**Surface energy and mean nearest-neighbour distance across a set of films that contain copper**

Each row of the table is one of 12 films that contain copper, and the columns give the surface energy and mean nearest-neighbour distance. These values were obtained by calculation with PET-OMAD-S in UPET.

| crystal | crystal structure | film | surface energy (J/m²) | mean nearest-neighbour distance (Å) |
|---|---|---|---|---|
| Cu2AsBr(11-20) | P3m1 | 7.1 Å | -0.034 | 2.31 |
| CuAgBr2(11-20) | R3m | 8.1 Å | 0.056 | 2.43 |
| TlCu2Se2(101) | I4/mmm | 7.3 Å | 0.350 | 2.52 |
| KCu3S2(100) | C2/m | 13.2 Å | 0.426 | 2.33 |
| LiCuPb(11-20) | P6_3/mmc | 9.3 Å | 0.657 | 2.71 |
| HfCu2P2(0001) | P-3m1 | 12.1 Å | 0.796 | 2.32 |
| SrCuSb(11-20) | P6_3/mmc | 8.9 Å | 0.848 | 2.73 |
| SrCuP(11-20) | P6_3/mmc | 8.3 Å | 1.002 | 2.48 |
| Zn3CuAg(11-20) | P3m1 | 4.2 Å | 1.028 | 2.50 |
| AlCu(110) | P4/mmm | 5.9 Å | 1.267 | 2.55 |
| CuRhO2(11-20) | R-3m | 4.6 Å | 1.451 | 1.84 |
| Ga2CuSiN4(11-20) | P-6m2 | 6.4 Å | 1.832 | 1.83 |

The surface energy and the mean nearest-neighbour distance do not follow each other in any clear way across these crystals. Start by finding the ends of the range. Ga2CuSiN4(11-20) has the highest surface energy in the table, 1.832 J/m², and Cu2AsBr(11-20) has the lowest surface energy, -0.034 J/m².